For 15 crystals of space group Pm, the table gives the maximum zone-centre phonon frequency without LO shift and volume per atom as calculated with MACE-MPA-0 in MACE 0.3.16.

\begin{tabular}{lrr}
\hline
crystal & max. phonon at Γ, no LO shift (cm⁻¹) & volume per atom (Å³) \\
\hline
Ti5Ni4Pt4Ge3 & 267.00 & 14.616 \\
PdPtRu2Si4 & 375.45 & 14.411 \\
MgMnCd2S4 & 297.42 & 24.407 \\
ZrHfTa2O8 & 583.27 & 11.082 \\
AlIn5As5N & 477.34 & 25.565 \\
TiTaV2O8 & 739.11 & 11.110 \\
MnCrB7C & 809.82 & 7.271 \\
PtIrSi & 409.67 & 14.413 \\
VPdPt2Si2Ge2 & 320.11 & 15.572 \\
CoPt3SiGe3 & 301.05 & 15.492 \\
CuSiH2O4 & 2691.12 & 7.955 \\
Ni3PdPt4Si8 & 408.59 & 14.068 \\
GdYH2O4 & 3672.68 & 11.652 \\
Ta2AlCN2 & 536.97 & 11.236 \\
Al2GaSbN4 & 643.42 & 12.952 \\
\hline
\end{tabular}

A larger volume per atom mostly goes with a lower maximum zone-centre phonon frequency without LO shift. AlIn5As5N runs against this tendency: its volume per atom is larger than that of Ti5Ni4Pt4Ge3 (25.565 Å³ vs. 14.616 Å³), but its maximum zone-centre phonon frequency without LO shift is higher (477.34 cm⁻¹ vs. 267.00 cm⁻¹).